# Calculated density and volume per atom: crystals that contain cadmium

Calculated density and volume per atom are given here for 13 crystals that contain cadmium. The method is rVV10, and the program is the unnamed code.

| crystal | density (g/cm³) | volume per atom (Å³) |
|---|---|---|
| CdHgO2 (Pmmn) | 9.9 | 14.40 |
| Cd2SeS (P4/mmm) | 6.2 | 22.58 |
| CdPdSb3 (I4mm) | 7.6 | 25.47 |
| HfCdCu2O4 (P4mm) | 7.8 | 12.79 |
| CdSnS2 (P4/mmm) | 5.3 | 23.24 |
| Mg5CdPb6O12 (I4mm) | 6.3 | 18.21 |
| Cd3NiO4 (I4mm) | 7.4 | 12.92 |
| CdSnS2 (P-6m2) | 3.9 | 31.22 |
| CdGe2Cl6 (P-3m1) | 3.4 | 25.75 |
| CdHgS2 (P-6m2) | 5.4 | 28.94 |
| Cd2SeS (P4/nmm) | 6.2 | 22.59 |
| CdO (P4/nmm) | 7.3 | 14.66 |
| Cd4TeSeS2 (P4mm) | 5.9 | 25.37 |

A higher density mostly goes with a smaller volume per atom. This is a tendency, not a strict rule. Compare CdPdSb3 with Cd2SeS (P4/mmm). The density of CdPdSb3 is higher: 7.6 g/cm³ against 6.2 g/cm³. The volume per atom of CdPdSb3 is larger: 25.47 Å³ against 22.58 Å³. The mean atomic mass of CdPdSb3 is 116.8 u. That of Cd2SeS (P4/mmm) is 84.0 u. This difference outweighs the larger volume per atom of CdPdSb3. As a result, CdPdSb3 is the denser crystal. Averaged over the 5 crystals that contain oxygen, the density is 7.7 g/cm³. Averaged over the others, it is 5.5 g/cm³. The density is highest for CdHgO2 (9.9 g/cm³). It is lowest for CdGe2Cl6 (3.4 g/cm³).